A survey of volume per atom and density in crystals of two elements

For 14 crystals of two elements we collect here the volume per atom and density, obtained from calculations with PBE+D3(BJ)+SOC in VASP. The mean atomic mass is included for reference. It comes from the formula, not from the calculations.

| crystal | structure | volume per atom (Å³) | mean atomic mass (u) | density (g/cm³) |
|---|---|---|---|---|
| MgPb | WC type | 25.9 | 115.8 | 7.41 |
| CdSe | zinc blende | 28.7 | 95.7 | 5.54 |
| ZnPb | WC type | 24.1 | 136.3 | 9.38 |
| AgBr | rock salt | 23.5 | 93.9 | 6.64 |
| LiPb | WC type | 22.6 | 107.1 | 7.87 |
| SnC3 | P-6m2 | 15.7 | 38.7 | 4.09 |
| CdPb | WC type | 26.7 | 159.8 | 9.93 |
| GeC3 | P-6m2 | 13.4 | 27.2 | 3.37 |
| CdTe | zinc blende | 34.7 | 120.0 | 5.74 |
| InSb | zinc blende | 35.1 | 118.3 | 5.60 |
| AgI | rock salt | 27.4 | 117.4 | 7.11 |
| SiC3 | P-6m2 | 12.3 | 16.0 | 2.16 |
| CuSn | NiAs type | 18.4 | 91.1 | 8.20 |
| HgPb | WC type | 27.3 | 203.9 | 12.38 |

Crystals with a larger volume per atom mostly show a higher mean atomic mass too, even if a few do not follow this pattern. Compare CdSe with ZnPb. Although CdSe has the larger volume per atom (28.7 Å³ versus 24.1 Å³), its mean atomic mass of 95.7 u is lower than that of ZnPb, which is 136.3 u. Along ZnPb 24.1 Å³, CdPb 26.7 Å³, HgPb 27.3 Å³, in which one element descends its group of the periodic table, the volume per atom goes up with every step. The volume per atom spans a range from 12.3 Å³ for SiC3 to 35.1 Å³ for InSb. A useful split is between the 3 crystals that contain carbon and the others. The mean volume per atom is 13.8 Å³ for the former and 26.8 Å³ for the latter.